Computed mean nearest-neighbour distance and surface energy of films that contain silicon

The table lists mean nearest-neighbour distance and surface energy for 20 films that contain silicon, calculated at the PET-OMAD-S level with UPET 0.3.1.

| crystal | crystal structure | film | mean nearest-neighbour distance (Å) | surface energy (J/m²) |
|---|---|---|---|---|
| BaAl2Si2(010) | Pnma | 8.5 Å | 2.62 | 0.8 |
| In2SiS(11-20) | R3m | 8.5 Å | 2.55 | 0.4 |
| LaSi(010) | Pnma | 7.9 Å | 2.74 | 0.8 |
| Pt4SiGe(100) | C2/m | 10.0 Å | 2.40 | 1.4 |
| HfSiC2(11-20) | P3m1 | 8.4 Å | 1.91 | 1.4 |
| Si3C(11-20) | R3m | 5.0 Å | 1.98 | 1.2 |
| ZrCo2Si2(100) | I4/mmm | 3.7 Å | 2.30 | 2.5 |
| CoSi(001) | P2_13 | 11.1 Å | 2.28 | 2.2 |
| MoSiO4(100) | Cmmm | 9.5 Å | 1.80 | 1.8 |
| ScVSi2(100) | Pmn2_1 | 3.6 Å | 2.46 | 1.9 |
| CoIrSiGe(100) | P2_1 | 9.4 Å | 2.37 | 1.4 |
| Si3SnC4(11-20) | P3m1 | 6.4 Å | 1.85 | 2.1 |
| HfMoSi(100) | Pnma | 13.8 Å | 2.55 | 3.0 |
| ScAuSi(11-20) | P-6m2 | 4.2 Å | 2.60 | 1.5 |
| LaRuSi3(100) | I4mm | 6.4 Å | 2.50 | 1.2 |
| CoNiSi2(100) | P2_1 | 13.4 Å | 2.26 | 2.0 |
| HfTiSi4(110) | F222 | 6.3 Å | 2.50 | 2.3 |
| MoSi2(0001) | P6_222 | 8.8 Å | 2.50 | 1.9 |
| Nb2SiN3(10-10) | P-3m1 | 9.9 Å | 1.91 | 1.4 |
| ZrPtSi(110) | half-Heusler | 8.7 Å | 2.53 | 2.1 |

Here the surface energy does not follow the mean nearest-neighbour distance in any evident way. Crystals that contain molybdenum (3 in total) average 2.2 J/m² in surface energy, the others 1.6 J/m². The mean nearest-neighbour distance barely separates In2SiS(11-20) (2.55 Å) from ZrPtSi(110) (2.53 Å), whereas the surface energy does: 0.4 J/m² against 2.1 J/m². The surface energy ranges from 0.4 J/m² for In2SiS(11-20) to 3.0 J/m² for HfMoSi(100).